**Crystals that contain bromine compared by minimum direct gaps**

The table collects calculated minimum direct gaps for 11 crystals that contain bromine. The method was LDA, and the program Elk 10.4.9. Before these calculations, the structures were relaxed with r2SCAN. The mean atomic mass needs no calculation of this kind, since it follows from the formula alone.

| crystal | structure | minimum direct gap (eV) | mean atomic mass (u) |
|---|---|---|---|
| CsBr | CsCl type | 4.04 | 106 |
| CsCaBr3 | cubic perovskite | 4.33 | 83 |
| Cs3YBr6 | Fm-3m | 3.74 | 97 |
| NaBr | rock salt | 3.84 | 51 |
| AgBr | rock salt | 2.24 | 94 |
| LiBr | zinc blende | 4.64 | 43 |
| CsPbBr3 | cubic perovskite | 1.53 | 116 |
| KInBr2 | P-3m1 | 2.51 | 78 |
| KAgBr2 | P-3m1 | 2.05 | 77 |
| AgBr | zinc blende | 0.79 | 94 |
| CuBr | zinc blende | 0.31 | 72 |

Looking down the column for minimum direct gap, we find the largest value for LiBr (4.64 eV) and the smallest for CuBr (0.31 eV). There is no obvious connection here between mean atomic mass and minimum direct gap. The 3 crystals that contain silver have a mean minimum direct gap of 1.69 eV, the others one of 3.12 eV.